Below are the minimum direct gaps of 14 crystals that contain tellurium. They were calculated, not measured. The method was PBE0@PBE, and the program was GPAW. The crystal structures had been relaxed with PBE before these calculations. The mean atomic mass was taken from the formula. The calculations do not affect it.

\begin{tabular}{lrr}
\hline
crystal & mean atomic mass (u) & minimum direct gap (eV) \\
\hline
Na4TeO5 (P-1) & 30.0 & 4.487 \\
Na2TeO4 (Fddd) & 33.9 & 4.877 \\
Mg2Te3C2O3 (C2) & 50.3 & 2.644 \\
HfTeO4 (Cmmm) & 61.7 & 3.470 \\
CaMgTeSe (R3m) & 67.7 & 3.282 \\
ZnBeTeSe (P3m1) & 70.2 & 2.782 \\
Zn2TeS (P-4m2) & 72.6 & 2.461 \\
Zn4Te2SeS (Pm) & 78.5 & 1.894 \\
Rb2TeBr6 (Fm-3m) & 86.4 & 3.602 \\
Cd6TeSe2S3 (P31m) & 88.0 & 2.015 \\
MgZn2CdTe4 (Cm) & 97.2 & 2.591 \\
Cd5Te2Se3 (Imm2) & 105.4 & 1.603 \\
Cd3Te2Se (P6\_3mc) & 111.9 & 1.605 \\
GaTlTeSe (C2) & 120.2 & 1.613 \\
\hline
\end{tabular}

In most pairs of crystals, the one with the larger minimum direct gap has the lower mean atomic mass. Rb2TeBr6 and Mg2Te3C2O3 go against this tendency. Rb2TeBr6 has the larger minimum direct gap, 3.602 eV against 2.644 eV. Yet its mean atomic mass is higher, 86.4 u against 50.3 u. The minimum direct gap ranges from 1.603 eV for Cd5Te2Se3 to 4.877 eV for Na2TeO4. Taken together, the 4 crystals that contain oxygen average 3.869 eV in minimum direct gap. The remaining crystals average 2.345 eV.